The table lists the net spin moment per atom and mean nearest-neighbour distance of 13 crystals of space group Fd-3m. All values were calculated with PBE in VASP.

```
crystal,net moment per atom (μB),mean nearest-neighbour distance (Å)
Fe3N4,0.43,1.8288
MnO2,1.00,1.9221
CuO2,0.33,1.9457
LiNiO2,0.25,2.0115
Ru3O4,0.05,2.0424
Ta2Mn2O7,0.91,2.0467
Nd2Ir2O7,0.55,2.0945
FeNiO2,1.04,2.1338
Nd2Hf2O7,0.55,2.1464
Fe3S4,0.28,2.1897
Co,1.73,2.4319
Co3Te4,0.00,2.4644
Fe,2.33,2.4708
```

Fe has the largest mean nearest-neighbour distance in the table, 2.4708 Å. The smallest mean nearest-neighbour distance belongs to Fe3N4, with 1.8288 Å. There is no clear connection between the net spin moment per atom and the mean nearest-neighbour distance in these data.